Calculated density and volume per atom for a set of crystals that contain barium

The following table reports calculated values of the density and volume per atom for 11 crystals that contain barium, obtained at the HSE06 level in the unnamed plane-wave code. Unlike the other entries, the mean atomic mass is taken from the formula rather than from the calculations.

```
crystal,structure,mean atomic mass (u),density (g/cm³),volume per atom (Å³)
BaPb2,Pnma,183.9,7.88,38.748
Ba2Cu2O3,C2/m,64.2,5.00,21.325
BaNiS3,P6_3/mmc,58.4,4.48,21.682
BaSrNi2S6,P-3m1,53.5,4.21,21.104
Ba3ZrTi2O9,P-3m1,49.5,6.21,13.248
BaFeO3,cubic perovskite,48.2,6.54,12.238
BaSrO4,Cmmm,48.2,5.20,15.364
BaTiO3,Amm2,46.6,5.98,12.946
Ba2Al3GaO8,P3,39.5,4.32,15.177
BaNiF6,R-3m,38.8,4.68,13.755
BaAl2O4,P6_322,36.5,4.06,14.909
```

The data suggest that the mean atomic mass is generally higher in crystals whose volume per atom is larger. One departure from the trend concerns BaAl2O4 and BaFeO3. Although the volume per atom of BaAl2O4 is larger, at 14.909 Å³ compared with 12.238 Å³, its mean atomic mass is lower, 36.5 u against 48.2 u.